### Calculated density of states near the Fermi level and distance to the site's neighbours of point defects in crystals that contain nickel

What follows is a table of 9 point defects in crystals that contain nickel. The density of states near the Fermi level and distance to the site's neighbours given for each were calculated in Quantum ESPRESSO with PBE.

| crystal | crystal structure | defect | DOS within 0.4 eV of the Fermi level (states/eV per atom) | mean distance to neighbours (Å) |
|---|---|---|---|---|
| AlCo2Ni | I4/mmm | 20% Cd | 1.14 | 2.6177 |
| Ni2Ge | P6_3/mmc | 8.33% Cd | 0.61 | 2.6405 |
| NiPdGe | P4/nmm | 25% Fe | 0.47 | 2.8379 |
| Ni3Cu2AgSn2 | Cmmm | 25% Zn | 0.45 | 2.7786 |
| NiPtSi2 | Pmn2_1 | 25% In | 0.39 | 2.8357 |
| CoNi3Si4 | R3 | Pt-doped, cell of 32 atoms | 0.36 | 2.5236 |
| Al3Ni2 | P-3m1 | Ga-doped, cell of 30 atoms | 0.29 | 2.4403 |
| NiSi2 | fluorite | Co-doped, cell of 24 atoms | 0.26 | 2.3213 |
| Co2NiSi6 | Immm | 25% Cu | 0.20 | 2.3968 |

The highest density of states near the Fermi level in the table belongs to AlCo2Ni with 20% Cd (1.14 states/eV per atom), the lowest to Co2NiSi6 with 25% Cu (0.20 states/eV per atom). On the whole, the density of states near the Fermi level is higher where the distance to the site's neighbours is larger. This is a tendency, not a strict law. One departure from the rule is found in NiPtSi2 with 25% In, whose distance to the site's neighbours of 2.8357 Å is larger than the 2.6177 Å of AlCo2Ni with 20% Cd, while its density of states near the Fermi level of 0.39 states/eV per atom is lower than the 1.14 states/eV per atom of AlCo2Ni with 20% Cd.